## Computed formation energy, band gap, density and maximum zone-centre phonon frequency without LO shift for a set of crystals of space group P2_1/m

Calculated values of the formation energy, band gap, density and maximum zone-centre phonon frequency without LO shift are presented for 13 crystals of space group P2_1/m. The calculations were carried out with VASP 6.6.1 at the PBE level.

```
crystal    formation energy (eV/atom)  band gap (eV)  density (g/cm³)  max. phonon at Γ, no LO shift (cm⁻¹)
PdPtSi2                        -0.615          0.000            9.754                                 379.2
ZrHfO4                         -3.468          4.231            8.112                                 667.7
WMoSi4                         -0.416          0.000            7.960                                 427.0
LaLuSe3                        -1.882          1.460            6.066                                 195.6
LaAsO3                         -2.460          2.660            5.995                                 699.0
TiPdSi2                        -0.496          0.000            5.760                                 436.8
ZnAl2Ni                        -0.240          0.000            5.150                                 323.9
BSbO3                          -1.806          3.585            4.074                                1197.5
BaTeCNCl                       -0.944          2.676            3.809                                2060.0
BaCSNCl                        -1.164          4.141            3.159                                2077.2
Si3Ge                           0.026          0.303            3.082                                 486.6
Li4H3BrO3                      -1.606          4.564            1.936                                3670.4
Li4H3ClO3                      -1.639          4.686            1.509                                3691.9
```

On the whole, the data show a positive tendency, with a higher maximum zone-centre phonon frequency without LO shift mostly found alongside a larger band gap. Comparing LaLuSe3 with TiPdSi2 illustrates a departure from the trend. With a band gap of 1.460 eV against 0.000 eV, LaLuSe3 might be expected to follow the pattern, yet its maximum zone-centre phonon frequency without LO shift of 195.6 cm⁻¹ is lower than the 436.8 cm⁻¹ found for TiPdSi2. Values of the maximum zone-centre phonon frequency without LO shift range from 195.6 cm⁻¹ for LaLuSe3 to 3691.9 cm⁻¹ for Li4H3ClO3. A mean maximum zone-centre phonon frequency without LO shift of 2609.7 cm⁻¹ is obtained for the 3 crystals that contain chlorine, as opposed to 848.4 cm⁻¹ for the rest of the set.